The table below lists the Young's modulus and bulk modulus of 10 crystals of space group Amm2 that contain germanium, which I calculated with PET-OMAD-S in UPET.

```
crystal	Young's modulus (GPa)	bulk modulus (GPa)
Cs2HgGeCl6	28.2	23
La2CdGe	45.3	53
GePb4C3	78.5	68
Pd5PtGe3	104.4	171
PdPt5Ge3	106.1	195
TiNbGe4	163.6	123
Ti2Pd3MoGe3	167.3	172
V2Si3Ge	291.9	167
WMoSi2Ge2	353.4	194
WMoSi3Ge	372.5	202
```

On the whole, the bulk modulus is higher where the Young's modulus is higher. One pair that does not fit is V2Si3Ge (Young's modulus 291.9 GPa, bulk modulus 167 GPa) and PdPt5Ge3 (Young's modulus 106.1 GPa, bulk modulus 195 GPa). The Young's modulus of V2Si3Ge is higher, and still its bulk modulus is lower. WMoSi3Ge has the highest bulk modulus in the table, 202 GPa, and Cs2HgGeCl6 has the lowest bulk modulus, 23 GPa. Averaged over the 3 crystals that contain molybdenum, the bulk modulus is 189 GPa. For the rest it is 114 GPa. Calculations of this kind leave open whether all these crystals can be made. Some of them exist only on paper.